With r2SCAN in the unnamed code, we calculate the surface energy and work function of 10 films with (11-20) faces and list them below.

| crystal | crystal structure | film | surface energy (J/m²) | work function (eV) |
|---|---|---|---|---|
| Si3C(11-20) | R3m | 8.5 Å | 1.025 | 4.8 |
| Al3Ni2(11-20) | P-3m1 | 6.0 Å | 1.872 | 4.8 |
| Ta2BP(11-20) | R-3m | 6.7 Å | 2.577 | 4.5 |
| WN(11-20) | WC type | 9.9 Å | 1.861 | 4.5 |
| Al3Ag(11-20) | P-6m2 | 4.3 Å | 0.983 | 4.5 |
| NbN(11-20) | WC type | 7.4 Å | 3.176 | 4.1 |
| TaNbC2(11-20) | R-3m | 6.3 Å | 3.370 | 4.1 |
| SrPtAs(11-20) | P6_3/mmc | 10.7 Å | 0.959 | 3.7 |
| YTaC2(11-20) | R-3m | 8.1 Å | 2.611 | 3.4 |
| BaPdAs(11-20) | P-6m2 | 8.6 Å | 0.850 | 3.2 |

Compare Ta2BP(11-20) and YTaC2(11-20). Their surface energy nearly matches (2.577 J/m², 2.611 J/m²), while the work function clearly differs (4.5 eV, 3.4 eV). In this table, the surface energy and the work function show no clear relation.